# Calculated change in volume per atom and distance to the site's neighbours of point defects in crystals that contain niobium

Below are the change in volume per atom and distance to the site's neighbours of 10 point defects in crystals that contain niobium. All values were calculated with r2SCAN+D3(BJ), using VASP.

| crystal | crystal structure | defect | change in volume (%) | mean distance to neighbours (Å) |
|---|---|---|---|---|
| Nb2W2Se7S | Pm | 7.14% Sb | 0.6 | 2.9026 |
| TiNbSe | P4/nmm | Te-doped, cell of 24 atoms | 2.2 | 2.8038 |
| NbW3SeS7 | P3m1 | 4.76% Sb | 1.2 | 2.7674 |
| NbBr4 | C2/m | 12.5% Te | 3.2 | 2.6677 |
| Nb2WMoS8 | Pmm2 | 25% Bi | 4.2 | 2.6499 |
| Nb4Se3S5 | P3m1 | 6.67% Cl | 0.2 | 2.5705 |
| NbMoSeS3 | P3m1 | 5.56% Cl | -0.2 | 2.5078 |
| NbW2MoS8 | Cm | 6.25% P | -0.4 | 2.4104 |
| NbMo3S8 | Pmm2 | 12.5% P | -0.9 | 2.4030 |
| NbI2O | C2 | 25% Ta | -0.5 | 1.9407 |

Highest value of distance to the site's neighbours: Nb2W2Se7S with 7.14% Sb, 2.9026 Å. Lowest value: NbI2O with 25% Ta, 1.9407 Å. The distance to the site's neighbours and the change in volume per atom tend to rise together. Compare Nb2W2Se7S with 7.14% Sb with Nb2WMoS8 with 25% Bi: the distance to the site's neighbours is 2.9026 Å and 2.6499 Å, so Nb2W2Se7S with 7.14% Sb has the larger distance to the site's neighbours. The change in volume per atom of Nb2W2Se7S with 7.14% Sb (0.6 %) is nevertheless smaller than that of Nb2WMoS8 with 25% Bi (4.2 %). The 5 crystals that contain selenium have a mean distance to the site's neighbours of 2.7104 Å. The others have a mean of 2.4143 Å.